The table lists the maximum gap near the Fermi level and maximum atomic spin moment of 8 point defects in crystals that contain oxygen, calculated with LDA in GPAW.

| crystal | crystal structure | defect | max. gap near the Fermi level (eV) | max. spin moment of an atom (μB) |
|---|---|---|---|---|
| Sr2TiMnO6 | Fm-3m | F-doped, cell of 40 atoms | 0.35 | 2.4 |
| Mg3Zn5O8 | Amm2 | 10% Ni | 0.49 | 1.5 |
| HfTiO4 | P-42_1m | V-doped, cell of 24 atoms | 1.57 | 0.8 |
| Mg2Zn3O5 | Cm | Cu-doped, cell of 30 atoms | 0.96 | 0.6 |
| LaYO3 | P2_1/m | La vacancy, cell of 29 atoms | 3.91 | 0.2 |
| CaHf2O5 | Cmcm | H-doped, cell of 32 atoms | 4.14 | 0.1 |
| Na2SO4 | Fddd | 16.7% V | 4.07 | 0.1 |
| AlIn3O6 | R3 | Cd-doped, cell of 40 atoms | 1.71 | 0.1 |

A larger maximum atomic spin moment mostly goes with a smaller maximum gap near the Fermi level. A counterexample is V-doped HfTiO4, whose maximum atomic spin moment of 0.8 μB is larger than the 0.6 μB of Cu-doped Mg2Zn3O5, while its maximum gap near the Fermi level, 1.57 eV, is larger than the 0.96 eV found for Cu-doped Mg2Zn3O5.